The table below lists the density of states near the Fermi level, surface energy and work function of 12 films with (11-20) faces, all calculated with PBEsol in GPAW.

```
crystal         crystal structure    film  DOS within 0.2 eV of the Fermi level (states/eV per atom)  surface energy (J/m²)  work function (eV)
ZrTiC(11-20)                  R3m   8.0 Å                                                        0.9                   2.79               3.001
Zr2CN(11-20)                 R-3m   4.9 Å                                                        0.4                   3.38               3.379
AlWN2(11-20)                 P3m1   4.5 Å                                                        0.2                   1.75               3.483
HfTa(11-20)                  R-3m   7.6 Å                                                        1.6                   2.19               3.532
BaGa4Sn(11-20)               P3m1   4.8 Å                                                        0.3                   0.55               3.651
PdBi(11-20)             NiAs type   4.3 Å                                                        0.6                   0.69               3.795
Ta2GaC(11-20)            P6_3/mmc   7.7 Å                                                        0.6                   2.94               3.939
CoAg(11-20)                  R-3m   9.3 Å                                                        1.1                   1.40               4.355
Al4NiHg(11-20)               R-3m   8.3 Å                                                        0.4                   1.28               4.460
Nb2Al(11-20)             P6_3/mmc   4.6 Å                                                        1.0                   2.07               4.554
MoB2(11-20)                  R-3m   7.5 Å                                                        0.4                   3.40               4.889
NiS(11-20)                    R3m  14.1 Å                                                        0.4                   0.81               5.254
```

No clear pattern connects surface energy with work function across the table. The 3 crystals that contain carbon have a mean work function of 3.440 eV. The rest average 4.219 eV.